## Results for crystals of space group P4/mmm that contain molybdenum: density, formation energy and volume per atom

For 12 crystals of space group P4/mmm that contain molybdenum, the density, formation energy and volume per atom were calculated with PBEsol using VASP 6.6.1. The results are tabulated below. The mean atomic mass in the table was not a calculated result but followed from the formula.

| crystal | density (g/cm³) | formation energy (eV/atom) | mean atomic mass (u) | volume per atom (Å³) |
|---|---|---|---|---|
| PtRhMo6 | 12.096 | −0.0223 | 109.2 | 15.0 |
| NiMoSi2 | 7.048 | −0.3845 | 52.7 | 12.4 |
| RuMoN2 | 9.545 | 0.2051 | 56.3 | 9.8 |
| WMoTe2O12 | 5.555 | −1.4521 | 45.4 | 13.6 |
| InMo3 | 10.027 | 0.2560 | 100.7 | 16.7 |
| Re3MoO12 | 6.548 | −1.7414 | 52.9 | 13.4 |
| PtWMo2 | 15.576 | −0.0833 | 142.7 | 15.2 |
| Ti2Al12WMo | 4.807 | −0.3231 | 43.7 | 15.1 |
| Co4Ni5Mo3 | 9.977 | 0.0023 | 68.1 | 11.3 |
| NbRuMo2 | 10.440 | 0.0478 | 96.5 | 15.3 |
| HfMoO4 | 9.184 | −2.6671 | 56.4 | 10.2 |
| BaSrWMoO6 | 7.817 | −2.5110 | 60.1 | 12.8 |

Of all entries, PtWMo2 gave the highest density (15.576 g/cm³) and Ti2Al12WMo the lowest (4.807 g/cm³). Crystals with a higher mean atomic mass mostly had a higher density as well.

BaSrWMoO6 (mean atomic mass 60.1 u, density 7.817 g/cm³) and RuMoN2 (mean atomic mass 56.3 u, density 9.545 g/cm³) did not fit: the crystal with the higher mean atomic mass had the lower density. BaSrWMoO6 came out less dense than RuMoN2 while having heavier atoms. Each atom occupied 12.8 Å³ in BaSrWMoO6 against 9.8 Å³ in RuMoN2, and with density given by mean atomic mass over volume per atom, that accounted for the result. For the 4 entries that contain oxygen, the mean density came to 7.276 g/cm³. For the others it came to 9.940 g/cm³.